### Elastic constant C33, volume per atom and elastic constant C13 for a set of crystals of four elements

Below are 14 crystals of four elements with their elastic constant C33, volume per atom and elastic constant C13. I computed every value in MACE 0.3.16 at the MACE-MPA-0 level.

| crystal | structure | C33 (GPa) | volume per atom (Å³) | C13 (GPa) |
|---|---|---|---|---|
| Ga4InSb4P | I-4 | 68.9 | 28.696 | 39.0 |
| SrCu3AuSb2 | R3m | 82.5 | 20.681 | 45.6 |
| ZnBe3Te2S2 | R3m | 134.6 | 20.264 | 34.4 |
| BaNi2AsP | I4mm | 89.5 | 19.292 | 56.8 |
| ZnCo3Au3Pd | P4mm | 195.3 | 14.639 | 132.4 |
| MnCo3Ge3Pb | R3 | 148.2 | 14.484 | 73.4 |
| CoNi2IrSi8 | R-3m | 276.9 | 13.847 | 145.4 |
| K2TaSbO6 | P4/mmm | 356.6 | 13.051 | 65.1 |
| TiTaCo9W | P4mm | 327.6 | 11.891 | 168.4 |
| ZrHgB2O6 | R-3 | 120.5 | 11.858 | 75.5 |
| AlGaIn2O6 | P-6m2 | 269.1 | 11.628 | 114.9 |
| CrFe2CoNi8 | P4/mmm | 319.2 | 11.157 | 151.6 |
| Hf2TaAlO8 | I-4 | 314.7 | 10.734 | 103.2 |
| ZrTi3TaN5 | I4mm | 411.9 | 10.484 | 151.8 |

I see a tendency for crystals with a higher elastic constant C33 to have a smaller volume per atom, with some exceptions. ZnCo3Au3Pd has a higher elastic constant C33 than ZrHgB2O6 (195.3 GPa against 120.5 GPa), yet its volume per atom is larger (14.639 Å³ against 11.858 Å³). The volume per atom is largest for Ga4InSb4P, at 28.696 Å³, and smallest for ZrTi3TaN5, at 10.484 Å³. For the 3 crystals that contain antimony, the volume per atom averages 20.809 Å³, against 13.662 Å³ for the remaining ones.